### Results for magnesium-doped crystals: maximum gap near the Fermi level and distance to the site's neighbours

VASP calculations at the LDA level provide the maximum gap near the Fermi level and distance to the site's neighbours listed here for 10 magnesium-doped crystals.

```
crystal     crystal structure                                                                 defect  max. gap near the Fermi level (eV)  mean distance to neighbours (Å)
ZnAl2O4                spinel                                             Mg-doped, cell of 28 atoms                                 4.5                             1.93
ScZnAlO4                  R3m                                             Mg-doped, cell of 28 atoms                                 3.5                             2.10
Zn4Si3GeN8                P-4                                             Mg-doped, cell of 32 atoms                                 3.2                             2.03
Al2CdS4                   I-4                                             Mg-doped, cell of 35 atoms                                 2.8                             2.41
ScIn3O6                    R3                                             Mg-doped, cell of 40 atoms                                 2.2                             2.11
GaN                    Cmc2_1  Mg-doped, +1.2% biaxial strain in the (11-20) plane, cell of 32 atoms                                 2.0                             2.04
LiZnP            half-Heusler                                             Mg-doped, cell of 48 atoms                                 1.1                             2.47
Al4AsP3                  Amm2    Mg-doped, −1.2% biaxial strain in the (001) plane, cell of 32 atoms                                 1.1                             2.49
Al2In2As3P                R3m                                             Mg-doped, cell of 32 atoms                                 0.7                             2.53
ZnCdSe2                   R3m                                             Mg-doped, cell of 28 atoms                                 0.7                             2.57
```

- Distance to the site's neighbours ranges from 1.93 Å for Mg-doped ZnAl2O4 to 2.57 Å for Mg-doped ZnCdSe2.
- Distance to the site's neighbours and maximum gap near the Fermi level tend to move in opposite directions here: a larger maximum gap near the Fermi level mostly comes with a smaller distance to the site's neighbours.
- Compared with Mg-doped GaN, Mg-doped Al2CdS4 has the larger maximum gap near the Fermi level (2.8 eV against 2.0 eV), yet its distance to the site's neighbours, at 2.41 Å against 2.04 Å, is larger.